For 12 films that contain vanadium, we collect here the work function, density of states near the Fermi level and maximum atomic spin moment as calculated with r2SCAN using the unnamed plane-wave code. The structures used here come from a prior relaxation with PBEsol.

```
crystal       crystal structure                     film  work function (eV)  DOS within 0.2 eV of the Fermi level (states/eV per atom)  max. spin moment of an atom (μB)
VWMo3C5(010)                  –   14 Å, V at the surface                4.33                                                      0.226                             0.754
NbVO4(110)               I4_1md                    7.0 Å                5.53                                                      0.271                             1.132
V2SO3(100)                    –    9 Å, S at the surface                6.11                                                      0.280                             1.137
VO2(100)                 rutile                    9.1 Å                5.95                                                      0.323                             1.111
Sr2VO4(001)              I4/mmm                   12.6 Å                2.02                                                      0.330                             0.771
ZrVSe4(010)                  Pc                   19.0 Å                5.51                                                      0.332                             1.651
VWO4(100)                  Cmmm                    6.6 Å                4.69                                                      0.339                             1.037
V5S2O8(100)                   –   11 Å, S at the surface                6.12                                                      0.358                             1.074
V5Se2O8(100)                  –  11 Å, Se at the surface                5.42                                                      0.358                             1.096
SrVPbO4(001)                  –  13 Å, Pb at the surface                3.00                                                      0.361                             0.793
HfVSe4(001)              P2_1/c                   11.9 Å                5.38                                                      0.384                             1.639
SrCaVO4(001)                  –  13 Å, Ca at the surface                2.77                                                      0.411                             0.749
```

Broadly, crystals with a larger maximum atomic spin moment also tend to have a larger work function. Still, there are departures from the trend, such as HfVSe4(001) and V5S2O8(100). Here HfVSe4(001) has the larger maximum atomic spin moment, at 1.639 μB against 1.074 μB, while its work function is smaller, at 5.38 eV against 6.12 eV. The maximum atomic spin moment spans from 0.749 μB for SrCaVO4(001) up to 1.651 μB for ZrVSe4(010).